# Results of a calculation of volumes per atom for crystals of space group Cm

We calculated the volumes per atom of 20 crystals of space group Cm with EAM as implemented in LAMMPS, and the table that follows reports the values obtained. No calculation was needed for the mean atomic mass, which is obtained directly from the chemical formula.

| crystal | mean atomic mass (u) | volume per atom (Å³) |
|---|---|---|
| FeCo2Pt | 92 | 11.82 |
| TaAgW3 | 168 | 16.95 |
| FeCo3Ni | 58 | 11.16 |
| NiCu3Pt2 | 107 | 12.09 |
| NiAgAuPd | 117 | 15.05 |
| TaW3Mo3 | 146 | 16.08 |
| Ni5Cu | 60 | 11.16 |
| NiCu4Ag3 | 80 | 14.12 |
| Cu4AgPt | 93 | 13.03 |
| Co4NiCu | 60 | 11.21 |
| Ni2PdPt2 | 123 | 13.18 |
| AlFe3Co | 51 | 12.16 |
| Fe6CoNi2Pd2Pt | 77 | 12.24 |
| CoCu5Pt | 82 | 11.71 |
| TiAu4Pt4 | 180 | 16.14 |
| Ti2TaCo3 | 76 | 14.12 |
| Cu3AgPt | 99 | 13.31 |
| Co2CuAg | 72 | 13.10 |
| Co4NiCu5 | 61 | 11.50 |
| AlNiAg3 | 82 | 15.92 |

A general tendency emerges from the data, in that a larger volume per atom is usually found in crystals with a higher mean atomic mass. Not all crystals follow the trend, as NiCu3Pt2 and Ti2TaCo3 show. The mean atomic mass is higher for NiCu3Pt2 (107 u versus 76 u), but the volume per atom of NiCu3Pt2, 12.09 Å³, is smaller than that of Ti2TaCo3, 14.12 Å³. The mean volume per atom amounts to 15.72 Å³ among the 3 crystals that contain tantalum and to 12.88 Å³ among the remaining ones.